The following table collects calculated values of the formation energy, maximum atomic spin moment and density for 11 crystals of three elements. Each value was obtained with r2SCAN, as implemented in the unnamed plane-wave code.

```
crystal,structure,formation energy (eV/atom),max. spin moment of an atom (μB),density (g/cm³)
BaMnF6,Fm-3m,-3.289,2.6,3.01
NaV2O5,Pmmn,-2.567,0.4,3.49
Ni2Cu2N,P4/mmm,0.210,0.6,8.14
BaVS3,P6_3/mmc,-1.655,1.1,4.21
MgCuO2,P-6m2,-1.756,0.3,4.60
GaNi9Ge2,P-3m1,-0.256,0.2,9.32
In4Co7Au,P2/m,0.196,2.2,10.29
K3MoBr6,Fm-3m,-1.562,2.2,3.19
ThFe2H2,P6/mmm,-0.076,2.5,9.43
VCuS2,P-3m1,-0.795,1.8,4.87
DyNiSb,half-Heusler,-0.802,4.9,9.00
```

- The formation energy ranges from -3.289 eV/atom for BaMnF6 to 0.210 eV/atom for Ni2Cu2N.
- The formation energy and the density tend to increase together.
- The tendency does not hold for Ni2Cu2N and GaNi9Ge2. Of the two, Ni2Cu2N has the higher formation energy, at 0.210 eV/atom compared with -0.256 eV/atom. Its density, however, is lower: 8.14 g/cm³ compared with 9.32 g/cm³.
- K3MoBr6 and MgCuO2 form a second exception. K3MoBr6 has the higher formation energy of the two, at -1.562 eV/atom against -1.756 eV/atom. Its density, however, is lower than that of MgCuO2, at 3.19 g/cm³ against 4.60 g/cm³.
- The formation energy hardly separates VCuS2 (-0.795 eV/atom) from DyNiSb (-0.802 eV/atom). The density does, with 4.87 g/cm³ against 9.00 g/cm³.
- The 3 crystals that contain nickel have a mean formation energy of -0.283 eV/atom. For the others, the mean is -1.438 eV/atom.